This table lists the distance to the site's neighbours, maximum gap near the Fermi level and change in volume per atom of 11 aluminium-doped crystals, which I calculated with r2SCAN+rVV10 in the unnamed code.

| crystal | crystal structure | defect | mean distance to neighbours (Å) | max. gap near the Fermi level (eV) | change in volume (%) |
|---|---|---|---|---|---|
| Cd2SnO4 | Pbam | Al-doped, cell of 28 atoms | 1.95 | 1.19 | -2.8 |
| Ti3PbO8 | Cmmm | Al-doped, cell of 48 atoms | 1.94 | 1.55 | -2.5 |
| Pt2Bi2O7 | Fd-3m | Al-doped, cell of 44 atoms | 1.95 | 1.03 | -1.5 |
| LaGaO3 | R-3c | Al-doped, cell of 40 atoms | 1.91 | 4.80 | -0.9 |
| YGa2N3 | P3m1 | Al-doped, cell of 24 atoms | 1.95 | 1.81 | -0.7 |
| GaCuHg2S4 | I-4 | Al-doped, cell of 32 atoms | 2.31 | 0.32 | -0.6 |
| BaCuSi2P3 | P2_1/m | Al-doped, cell of 28 atoms | 2.39 | 0.38 | 0.2 |
| Si2Ge3Sn | Cm | Al-doped, cell of 36 atoms | 2.48 | 0.45 | 0.4 |
| Mg3ZnO4 | Pm-3m | Al-doped, cell of 64 atoms | 1.94 | 2.88 | 0.5 |
| Si4GeSn | P3m1 | Al-doped, cell of 24 atoms | 2.44 | 0.39 | 0.8 |
| CuCSN | R3m | Al-doped, cell of 52 atoms | 1.73 | 0.99 | 1.0 |

Of all the crystals here, Al-doped LaGaO3 has the largest maximum gap near the Fermi level (4.80 eV) and Al-doped GaCuHg2S4 the smallest maximum gap near the Fermi level (0.32 eV). Most crystals with a larger maximum gap near the Fermi level come out with a smaller distance to the site's neighbours. This does not hold for Al-doped YGa2N3 and Al-doped CuCSN: Al-doped YGa2N3 has the larger maximum gap near the Fermi level of the two, 1.81 eV against 0.99 eV, and still the larger distance to the site's neighbours, 1.95 Å against 1.73 Å. Averaged over the 5 crystals that contain oxygen, the maximum gap near the Fermi level is 2.29 eV. For the rest it is 0.72 eV.